The table below covers 9 crystals that contain germanium. For each one it gives the volume per atom, elastic constant C11 and Debye temperature as I computed them with PET-OMat-S in UPET.

```
crystal      structure  volume per atom (Å³)  C11 (GPa)  elastic Debye temperature (K)
GeSn2Te2Se        P3m1                 30.03         62                          175.3
GePb4Te5          R-3m                 33.69         63                          166.2
NiPdGe4           R-3m                 17.17        128                          241.0
InNi4Ge3         Im-3m                 13.77        137                          175.6
Mn4GeS8          F-43m                 16.39        158                          388.7
CoNi2Ge6        I4/mmm                 15.36        159                          279.5
MnCo2Ge        Heusler                 11.79        271                          471.4
Ti3Co3Si2Ge      P-62m                 13.28        273                          522.2
HfGeO4           I-4m2                 12.61        300                          415.4
```

The volume per atom ranges from 11.79 Å³ for MnCo2Ge up to 33.69 Å³ for GePb4Te5. I see a tendency for a larger volume per atom to come with a lower elastic constant C11, with a few entries that don't follow it.

One case that doesn't fit is GePb4Te5 compared with GeSn2Te2Se. The volume per atom of GePb4Te5 is 33.69 Å³ and that of GeSn2Te2Se is 30.03 Å³, but the elastic constant C11 of GePb4Te5 (63 GPa) is higher than the 62 GPa of GeSn2Te2Se. The mean volume per atom is 13.48 Å³ among the 3 crystals that contain cobalt, against 20.61 Å³ among those that don't.